### Crystals of space group P-62m that contain germanium: elastic constant C44, lattice parameter a and elastic constant C13

Calculated data: elastic constant C44, lattice parameter a and elastic constant C13 of 13 crystals of space group P-62m that contain germanium. Method: MACE-MPA-0. Program: MACE.

| crystal | C44 (GPa) | a (Å) | C13 (GPa) |
|---|---|---|---|
| Sc10Si3Ge3 | 61 | 7.93 | 32 |
| Ti3V3Si2Ge | 107 | 6.70 | 102 |
| Ti6SiGe2 | 108 | 6.90 | 112 |
| TiVGe | 95 | 6.89 | 117 |
| TiNiGe | 106 | 6.18 | 135 |
| NiPdGe | 58 | 6.90 | 135 |
| Pd6SiGe2 | 74 | 6.66 | 140 |
| Pd6Si2Ge | 83 | 6.56 | 152 |
| Ni6Si2Ge | 100 | 6.55 | 155 |
| Ni6SiGe2 | 92 | 6.57 | 155 |
| Ti3Co3SiGe2 | 109 | 6.21 | 163 |
| Ti3Ir3Si2Ge | 96 | 6.41 | 164 |
| Pt6SiGe2 | 43 | 6.63 | 175 |

There is a tendency here. Crystals with a larger lattice parameter a usually have a lower elastic constant C13. Compare Pt6SiGe2 with TiNiGe. Pt6SiGe2 has the larger lattice parameter a (6.63 Å against 6.18 Å), but its elastic constant C13 is higher (175 GPa against 135 GPa). Pt6SiGe2 has the highest elastic constant C13 in the table, 175 GPa. Sc10Si3Ge3 has the lowest elastic constant C13, 32 GPa. Makeability is not shown here. Some entries are crystals that exist only on paper.